Here we look at 9 crystals that contain germanium. Their mean nearest-neighbour distances were calculated with PET-MAD-S 1.6, using UPET 0.3.1, and are given in the table. Only the mean atomic mass is not a calculated result here. It follows from the formula alone.

| crystal | mean nearest-neighbour distance (Å) | mean atomic mass (u) |
|---|---|---|
| Li2GeF6 (P321) | 1.837 | 22.3 |
| Sr2MgGe2O7 (P-42_1m) | 1.899 | 38.1 |
| Si2GeC2 (R3m) | 1.959 | 30.6 |
| TaGeSnC (P3m1) | 2.312 | 96.1 |
| Si2Ge (I4_1/amd) | 2.372 | 42.9 |
| Ti2WMoSi4Ge4 (C2) | 2.563 | 64.9 |
| TiTaSiGe (Pmn2_1) | 2.568 | 82.4 |
| ZrGe2 (Cmcm) | 2.680 | 78.8 |
| GaGe (NiAs type) | 2.697 | 71.2 |

- When we compare the mean atomic mass with the mean nearest-neighbour distance, we see that a higher mean atomic mass usually comes with a larger mean nearest-neighbour distance.
- TaGeSnC and GaGe depart from this pattern. The mean atomic mass is higher for TaGeSnC (96.1 u) than for GaGe (71.2 u), yet the mean nearest-neighbour distance of TaGeSnC, at 2.312 Å, is smaller than the 2.697 Å found for GaGe.
- Of all the crystals in the table, GaGe has the largest mean nearest-neighbour distance (2.697 Å) and Li2GeF6 the smallest (1.837 Å).

Whether all of these crystals can be made is not something these calculations answer, and a few exist only on paper.